# Table of density of states near the Fermi level and maximum atomic spin moment: point defects in crystals that contain oxygen

We calculated the density of states near the Fermi level and maximum atomic spin moment of 10 point defects in crystals that contain oxygen with r2SCAN in VASP and give the results in the table.

```
crystal    crystal structure                                            defect  DOS within 0.4 eV of the Fermi level (states/eV per atom)  max. spin moment of an atom (μB)
NbV3O8                  Cmmm         O vacancy (site 3 of 3), cell of 23 atoms                                                       0.28                              1.76
FeCo2O4                 Imma                                          12.5% Mn                                                       0.20                              4.39
Y3TiO6                 P-62m                                           16.7% P                                                       0.00                              0.00
Ba2NbFeO6             P4/mmm                 Cu interstitial, cell of 31 atoms                                                       0.17                              3.92
Cu4O3               I4_1/amd                        Zn-doped, cell of 28 atoms                                                       0.15                              0.59
Sr2AlMoO6              Fm-3m                        Nb-doped, cell of 40 atoms                                                       0.21                              0.85
VO2                     Pnma                        Nb-doped, cell of 24 atoms                                                       0.40                              1.37
CrAg2O2                P-3m1                      Cr vacancy, cell of 34 atoms                                                       0.23                              2.39
TaNbV2O8                Cmm2  Nb-on-V antisite (site 2 of 2), cell of 24 atoms                                                       0.27                              2.23
Li2NbOsO6                R-3                        Te-doped, cell of 40 atoms                                                       0.11                              1.88
```

The highest density of states near the Fermi level in the set belongs to Nb-doped VO2 at 0.40 states/eV per atom, the lowest to Y3TiO6 with 16.7% P at 0.00 states/eV per atom. In this table the maximum atomic spin moment and the density of states near the Fermi level show no clear relation.